**Band gaps of crystals that contain gallium**

The values in the table are computed ones: the band gaps of 10 crystals that contain gallium, from r2SCAN runs in VASP 6.6.1. We did not relax the structures with the same method. They had been relaxed with PBEsol before these calculations. The mean atomic mass is included for reference and is simply worked out from the formula of each crystal.

```
crystal     structure  mean atomic mass (u)  band gap (eV)
GaIn3As4         Pmm2                  89.2            0.2
AlGaInN3         C2/m                  42.3            2.0
GaRu3           Fm-3m                  93.2            0.0
AlGa2InP3N         Pm                  48.5            0.4
Al3GaSbAs3       Ima2                  62.1            0.9
GaIn2N3            Cc                  56.9            0.5
GaNO4             I-4                  24.6            4.9
GaPtRe2          Pmmm                 159.3            0.0
Ga3SbAsN         P3m1                  70.0            0.0
Mn3GaCo3Ge       P4mm                  60.5            0.0
```

If we split the table into the 5 crystals that contain nitrogen and the rest, the mean band gap comes out at 1.6 eV and 0.2 eV respectively. There is a tendency in the table: a higher mean atomic mass mostly comes with a smaller band gap. An example that breaks the trend is GaIn3As4, which has a higher mean atomic mass than Mn3GaCo3Ge (89.2 u and 60.5 u) but a band gap that is larger (0.2 eV and 0.0 eV).